The work function and density of states near the Fermi level reported here for 6 films with (11-20) faces that contain carbon are calculated values. They were obtained with the unnamed code, using r2SCAN+SOC. Prior to these calculations, all structures had been relaxed with PBE.

```
crystal            crystal structure   film  work function (eV)  DOS within 0.2 eV of the Fermi level (states/eV per atom)
HfTaC2(11-20)                   R-3m  9.7 Å                3.68                                                       0.36
Ti3WC4(11-20)                   R-3m  7.7 Å                4.04                                                       0.34
WSi3C4(11-20)                   P3m1  4.7 Å                4.81                                                       0.21
HfTiCN(11-20)                    R3m  9.5 Å                3.24                                                       0.38
TaMoCN(11-20)                   P3m1  7.3 Å                3.82                                                       0.36
Si4Ge2SnC3(11-20)                R3m  7.0 Å                4.67                                                       0.18
```

- The highest density of states near the Fermi level in the table is found for HfTiCN(11-20), at 0.38 states/eV per atom, and the lowest for Si4Ge2SnC3(11-20), at 0.18 states/eV per atom.
- Where the density of states near the Fermi level is higher, the work function is mostly smaller.
- One deviation from the trend is found when WSi3C4(11-20) is compared with Si4Ge2SnC3(11-20): with a higher density of states near the Fermi level (0.21 states/eV per atom against 0.18 states/eV per atom), WSi3C4(11-20) nevertheless has a work function that is larger (4.81 eV against 4.67 eV).